## Calculated band gap and Young's modulus for crystals that contain lead

Calculations with r2SCAN in VASP 6.6.1 supplied the band gap and Young's modulus for the 14 crystals that contain lead listed here. No calculation was needed for the mean atomic mass, which is fixed by the composition of each crystal.

```
crystal           structure  band gap (eV)  Young's modulus (GPa)  mean atomic mass (u)
Pb4Te3Se              Pm-3m           0.39                     68                161.32
Ca3PbO                Pm-3m           0.20                    116                 68.69
Si7Pb                    Pm           0.00                    131                 50.47
SrPbO3     cubic perovskite           0.00                    173                 68.56
HgPbTe2              P4/mmm           0.00                     42                165.75
Sn3PbS4               Pm-3m           0.00                     82                 86.45
PbGeO3     cubic perovskite           0.18                    319                 65.57
NbPbO3     cubic perovskite           0.00                    117                 69.62
Sr3PbO                Pm-3m           0.00                     91                 97.21
MgAl4PbO8             F-43m           2.66                    129                 33.39
Mg2SiPbP4               I-4           1.11                     80                 50.97
Pb4SeS3                Pmmm           0.63                     79                125.49
Sn3PbSeS3            P4/mmm           0.00                     80                 92.31
CuPbPF               P4/mmm           0.00                     83                 80.18
```

Broadly speaking, Young's modulus and mean atomic mass move in opposite directions in this table. The trend fails for NbPbO3 against Mg2SiPbP4: NbPbO3 leads in Young's modulus (117 GPa against 80 GPa), but its mean atomic mass is higher (69.62 u against 50.97 u). For the 6 members of the table that contain oxygen, the mean Young's modulus comes to 158 GPa. The other crystals reach a mean of 81 GPa. Similar Young's moduli of 80 GPa and 79 GPa conceal a clear difference in mean atomic mass between Mg2SiPbP4 and Pb4SeS3: 50.97 u compared with 125.49 u.